Volume per atom, density and density of states near the Fermi level of crystals that contain germanium

Using HSEsol in the unnamed code, we calculated the volume per atom, density and density of states near the Fermi level of 10 crystals that contain germanium, and the results are listed below.

```
crystal,structure,volume per atom (Å³),density (g/cm³),DOS within 0.2 eV of the Fermi level (states/eV per atom)
Ti2NbSi4Ge2,C222,14.333,5.744,0.237
Ti2MoSi4Ge2,C222,13.882,5.971,0.223
Cu3Ge,P6_3/mmc,12.278,8.901,0.216
Ti2TaSi4Ge2,C222,14.313,6.887,0.230
Ta6Si2Ge,P-62m,16.143,13.881,0.685
Ti6Si2Ge,P-62m,15.321,5.010,0.421
Ti2VSi4Ge2,C222,13.645,5.466,0.257
Mo6Si2Ge,P-62m,14.350,9.058,0.378
PtSiGe,half-Heusler,16.517,9.912,0.311
W6Si2Ge,P-62m,14.517,15.656,0.354
```

On the whole, volume per atom and density of states near the Fermi level go together here: where the volume per atom is larger, the density of states near the Fermi level is usually higher too. Exceptions exist. Take Ti2TaSi4Ge2: its volume per atom, 14.313 Å³, is larger than that of Ti2VSi4Ge2, 13.645 Å³. Yet its density of states near the Fermi level, 0.230 states/eV per atom, is lower than that of Ti2VSi4Ge2, 0.257 states/eV per atom.

The largest volume per atom in the table belongs to PtSiGe (16.517 Å³). The smallest volume per atom belongs to Cu3Ge (12.278 Å³). The series Ti2VSi4Ge2 13.645 Å³, Ti2NbSi4Ge2 14.333 Å³, Ti2TaSi4Ge2 14.313 Å³ swaps a single element for the next one down the same group, and the volume per atom goes up at some steps and down at others. These results do not show which of the crystals can be made, and some of them have only ever existed on paper.